### Calculated maximum shift of a host atom and maximum gap near the Fermi level for point defects in crystals that contain phosphorus

PBEsol calculations in Quantum ESPRESSO supply the maximum shift of a host atom and maximum gap near the Fermi level for the 11 point defects in crystals that contain phosphorus of this table.

| crystal | crystal structure | defect | max. shift of a host atom (Å) | max. gap near the Fermi level (eV) |
|---|---|---|---|---|
| B2PN | R3m | N vacancy, cell of 51 atoms | 1.713 | 0.3 |
| Ca4SbPO | I4mm | Ca vacancy (6-fold site), cell of 34 atoms | 0.528 | 1.3 |
| ScInPN | R3m | P vacancy, cell of 27 atoms | 0.405 | 0.8 |
| Ga3InP4 | R3m | Ga vacancy (site 3 of 3), cell of 31 atoms | 0.253 | 0.9 |
| Al2AsP | R3m | Al-on-P antisite, +4.5% biaxial strain in the (0001) plane, cell of 28 atoms | 0.241 | 0.5 |
| Al3As2P | I-4m2 | P vacancy, cell of 29 atoms | 0.227 | 1.0 |
| BPO4 | I-4 | B-on-P antisite, cell of 30 atoms | 0.210 | 6.3 |
| K2Be2AsP | P-6m2 | Be vacancy (next to 3 P), cell of 23 atoms | 0.184 | 0.2 |
| LaYP2O8 | I-4m2 | O vacancy (site 1 of 2), cell of 35 atoms | 0.150 | 3.8 |
| Al4Ga2As5P | Cm | As-on-Al antisite (site 4 of 4), cell of 36 atoms | 0.132 | 0.2 |
| InP | I-4m2 | Li interstitial, +2% biaxial strain in the (001) plane, cell of 33 atoms | 0.095 | 0.4 |

Averaged over the 3 crystals that contain oxygen, the maximum gap near the Fermi level is 3.8 eV, against 0.5 eV for the rest. The maximum shift of a host atom and the maximum gap near the Fermi level vary here without a clear connection.